Here we look at 11 bismuth-doped crystals. For each one, the distance to the site's neighbours and change in volume per atom were computed with GFN1-xTB, using tblite, and the results are collected in the table.

| crystal | crystal structure | defect | mean distance to neighbours (Å) | change in volume (%) |
|---|---|---|---|---|
| W2Mo2Se7S | P3m1 | Bi-doped, cell of 36 atoms | 2.73 | 3.29 |
| SiGe2Sn | Pm | Bi-doped, cell of 24 atoms | 2.69 | 3.09 |
| SiGe6C | P3m1 | Bi-doped, cell of 32 atoms | 2.65 | 2.20 |
| SiGe | Imm2 | Bi-doped, −1.2% biaxial strain in the (110) plane, cell of 32 atoms | 2.66 | 1.67 |
| Ge | Pm-3m | Bi-doped, cell of 32 atoms | 2.82 | 1.56 |
| Al2Ga4SbAs5 | Pm | Bi-doped, cell of 48 atoms | 2.62 | 1.49 |
| Si | R-3m | Bi-doped, +1% biaxial strain in the (111) plane, cell of 32 atoms | 2.67 | 1.21 |
| Si2GeSn | P-4m2 | Bi-doped, +0.75% biaxial strain in the (001) plane, cell of 32 atoms | 2.66 | 0.31 |
| WMo3Se7S | P3m1 | Bi-doped, cell of 36 atoms | 3.05 | 0.25 |
| Si7Sn3 | R3m | Bi-doped, cell of 40 atoms | 2.67 | 0.22 |
| MoSe2 | P6_3/mmc | Bi-doped, +3% biaxial strain in the (0001) plane, cell of 24 atoms | 2.65 | -1.38 |

The largest change in volume per atom belongs to Bi-doped W2Mo2Se7S (3.29 %), the smallest to Bi-doped MoSe2 (-1.38 %). For change in volume per atom and distance to the site's neighbours, this table shows no clear relation.